### Calculated formation energy and elastic constant C12 of crystals that contain bismuth

The table lists the formation energy and elastic constant C12 of 9 crystals that contain bismuth, calculated with PBEsol in VASP. Unlike the other columns, the mean atomic mass is not calculated but taken from the formula of each crystal.

```
crystal     structure  formation energy (eV/atom)  mean atomic mass (u)  C12 (GPa)
Cu2SnBi         P-6m2                       0.022                 113.7      75.21
InBi      zinc blende                       0.056                 161.9      29.55
MgInBi         P4/nmm                      -0.119                 116.0      36.64
BiVO4          P4/nbm                      -1.997                  54.0      92.89
GaIn2Bi3        I-4m2                       0.064                 154.4      21.63
LiMgBi         P4/nmm                      -0.404                  80.1      31.39
RuBiO3            R3c                      -1.036                  71.6     214.63
SrBi2O6         P-31m                      -1.459                  66.8      90.23
K5Sr2Bi3       I4/mmm                      -0.549                  99.8      10.89
```

The elastic constant C12 ranges from 10.89 GPa for K5Sr2Bi3 to 214.63 GPa for RuBiO3. On the whole, the crystals whose mean atomic mass is higher are those whose elastic constant C12 is lower. Cu2SnBi and LiMgBi go against this tendency. The mean atomic mass of Cu2SnBi is higher (113.7 u against 80.1 u), while its elastic constant C12 is higher: 75.21 GPa against 31.39 GPa. Taking the 3 crystals that contain oxygen as a group, their mean elastic constant C12 is 132.58 GPa. The remaining crystals average 34.22 GPa.